### Computed lattice parameter a, formation energy and density for crystals of space group P-3m1 that contain silicon

Here are the calculated lattice parameter a, formation energy and density of 6 crystals of space group P-3m1 that contain silicon. Method: LAK, run in VASP.

```
crystal   a (Å)  formation energy (eV/atom)  density (g/cm³)
SnSiO4    5.534                       -2.06             2.67
SiGe2     4.012                        0.03             4.20
Ni2RuSi6  3.873                       -0.20             5.16
SiGe      3.954                        0.05             3.78
HfSiO4    5.502                       -3.16             3.38
Si2Sn     4.089                        0.27             3.86
```

A higher density tends to go with a smaller lattice parameter a. Compare SiGe2 and SiGe. SiGe2 has a higher density (4.20 g/cm³, against 3.78 g/cm³ for SiGe), but a larger lattice parameter a (4.012 Å, against 3.954 Å).